# Computed minimum direct gap and electron affinity for films that contain tellurium

For 7 films that contain tellurium, the table gives the minimum direct gap and electron affinity as calculated with rSCAN in GPAW. The calculations start from structures relaxed earlier with PBE.

| crystal | crystal structure | film | minimum direct gap (eV) | electron affinity (eV) |
|---|---|---|---|---|
| Te5Se(100) | P2 | 5.8 Å | 0.892 | 4.86 |
| Ge2TeS(010) | Cm | 4.0 Å | 1.448 | 4.05 |
| ZnCd3Te2Se2(010) | Cm | 8.9 Å | 1.769 | 4.04 |
| Cd2TeS(11-20) | R3m | 6.7 Å | 1.805 | 4.04 |
| GaCuTe2(11-20) | R-3m | 4.0 Å | 1.704 | 3.93 |
| ZnTe(110) | zinc blende | 13.1 Å | 2.000 | 3.52 |
| BeTe(11-20) | wurtzite | 14.0 Å | 2.654 | 3.08 |

Crystals with a larger electron affinity tend to have a smaller minimum direct gap. An exception is Cd2TeS(11-20): its electron affinity is larger than that of GaCuTe2(11-20) (4.04 eV against 3.93 eV), yet its minimum direct gap is larger (1.805 eV against 1.704 eV). No crystal in the table exceeds the minimum direct gap of BeTe(11-20) (2.654 eV), and none falls below that of Te5Se(100) (0.892 eV).